Table of band gaps: crystals that contain selenium

Below are calculated values of the band gaps for 8 crystals that contain selenium. The method throughout was r2SCAN0, run in VASP. The geometries used here come from an earlier relaxation with PBE. Unlike the other columns, the mean atomic mass is not a computed quantity but follows from the formula.

```
crystal,structure,band gap (eV),mean atomic mass (u)
Zn7Te5Se2,R3m,2.4,89.54
ZnPb3Se4,R-3m,1.4,125.36
Zn3TeSeS,P3m1,2.2,72.46
BeSe,zinc blende,4.5,43.99
Zn2Cd2TeSe3,Fmm2,2.5,90.01
Cd8Te3Se4S,P3m1,1.7,101.88
Zn3CdSe2S2,P3m1,2.8,66.33
SrSe,rock salt,4.1,83.30
```

Mean atomic mass and band gap broadly run against each other here: a higher mean atomic mass usually comes with a smaller band gap. Zn2Cd2TeSe3 goes against this: its mean atomic mass is higher than that of Zn3TeSeS (90.01 u against 72.46 u), yet its band gap is larger (2.5 eV against 2.2 eV). Whether every crystal here can actually be made is not something these calculations tell us. Some are known only on paper.